**The elastic constant C33, maximum zone-centre phonon frequency without LO shift and elastic constant C13 of crystals of space group I-4m2**

The table lists the elastic constant C33, maximum zone-centre phonon frequency without LO shift and elastic constant C13 of 7 crystals of space group I-4m2, all calculated with SevenNet-l3i5 in SevenNet.

| crystal | C33 (GPa) | max. phonon at Γ, no LO shift (cm⁻¹) | C13 (GPa) |
|---|---|---|---|
| Al2GaSbAs2 | 86 | 351.27 | 46.22 |
| Si3Ge5Sn2 | 91 | 334.79 | 50.45 |
| Al3Ga2In2P7 | 106 | 412.26 | 52.55 |
| TiVO4 | 162 | 488.96 | 113.23 |
| LaTaGe2O8 | 373 | 839.91 | 112.87 |
| LuTaSi2O8 | 474 | 1031.10 | 142.07 |
| ZrHf2TiN4 | 504 | 537.15 | 140.85 |

The maximum zone-centre phonon frequency without LO shift ranges from 334.79 cm⁻¹ for Si3Ge5Sn2 to 1031.10 cm⁻¹ for LuTaSi2O8. As a rule, though not without exceptions, a higher maximum zone-centre phonon frequency without LO shift goes with a higher elastic constant C33 in this table.

Al2GaSbAs2 and Si3Ge5Sn2 go against the tendency. With 351.27 cm⁻¹ against 334.79 cm⁻¹, the maximum zone-centre phonon frequency without LO shift of Al2GaSbAs2 is higher, while its elastic constant C33, 86 GPa, is lower than that of Si3Ge5Sn2, 91 GPa. Averaged over the 3 crystals that contain oxygen, the maximum zone-centre phonon frequency without LO shift is 786.66 cm⁻¹. For the remaining crystals it is 408.87 cm⁻¹.